**Calculated mean nearest-neighbour distance, band gap and electron affinity of films with (001) faces**

Calculated with HSE06 in the unnamed plane-wave code, the mean nearest-neighbour distance, band gap and electron affinity of 11 films with (001) faces are collected in the table below.

```json
[
  {"crystal": "ScVO4(001)", "crystal structure": "I4_1/a", "film": "10.6 Å", "mean nearest-neighbour distance (Å)": 1.77, "band gap (eV)": 4.1, "electron affinity (eV)": 4.8},
  {"crystal": "LaBiO4(001)", "crystal structure": "C2/c", "film": "6.2 Å", "mean nearest-neighbour distance (Å)": 2.12, "band gap (eV)": 2.4, "electron affinity (eV)": 4.1},
  {"crystal": "ZnMoO4(001)", "crystal structure": "P2/c", "film": "4.9 Å", "mean nearest-neighbour distance (Å)": 1.78, "band gap (eV)": 4.9, "electron affinity (eV)": 4.0},
  {"crystal": "NbGaO4(001)", "crystal structure": "P2/c", "film": "4.9 Å", "mean nearest-neighbour distance (Å)": 1.85, "band gap (eV)": 4.3, "electron affinity (eV)": 3.8},
  {"crystal": "BaTiS4(001)", "crystal structure": "C2/c", "film": "11.1 Å", "mean nearest-neighbour distance (Å)": 2.31, "band gap (eV)": 2.3, "electron affinity (eV)": 3.5},
  {"crystal": "SiO2(001)", "crystal structure": "rutile", "film": "9.4 Å", "mean nearest-neighbour distance (Å)": 1.71, "band gap (eV)": 4.5, "electron affinity (eV)": 3.4},
  {"crystal": "Ag2SO3(001)", "crystal structure": "P2_1/c", "film": "9.4 Å", "mean nearest-neighbour distance (Å)": 1.76, "band gap (eV)": 3.8, "electron affinity (eV)": 2.9},
  {"crystal": "SrGeF6(001)", "crystal structure": "Fm-3m", "film": "12.6 Å", "mean nearest-neighbour distance (Å)": 1.87, "band gap (eV)": 8.2, "electron affinity (eV)": 2.3},
  {"crystal": "Sr3SiO(001)", "crystal structure": "Pnma", "film": "14.1 Å", "mean nearest-neighbour distance (Å)": 2.64, "band gap (eV)": 0.4, "electron affinity (eV)": 1.5},
  {"crystal": "Ba2SrS3(001)", "crystal structure": "Immm", "film": "13.2 Å", "mean nearest-neighbour distance (Å)": 3.03, "band gap (eV)": 3.0, "electron affinity (eV)": 1.3},
  {"crystal": "Li2O(001)", "crystal structure": "Pnma", "film": "11.7 Å", "mean nearest-neighbour distance (Å)": 1.89, "band gap (eV)": 3.9, "electron affinity (eV)": 0.8}
]
```

Of all entries, Ba2SrS3(001) has the largest mean nearest-neighbour distance at 3.03 Å, while SiO2(001) has the smallest at 1.71 Å. Mean nearest-neighbour distance and band gap tend to move in opposite directions here, with some exceptions.

Against the tendency, SrGeF6(001) shows a larger mean nearest-neighbour distance than Ag2SO3(001) (1.87 Å vs. 1.76 Å), while its band gap is larger (8.2 eV vs. 3.8 eV). With a mean nearest-neighbour distance of 1.87 Å for SrGeF6(001) and 1.89 Å for Li2O(001), the two are close in mean nearest-neighbour distance. Their band gaps, 8.2 eV and 3.9 eV, are not.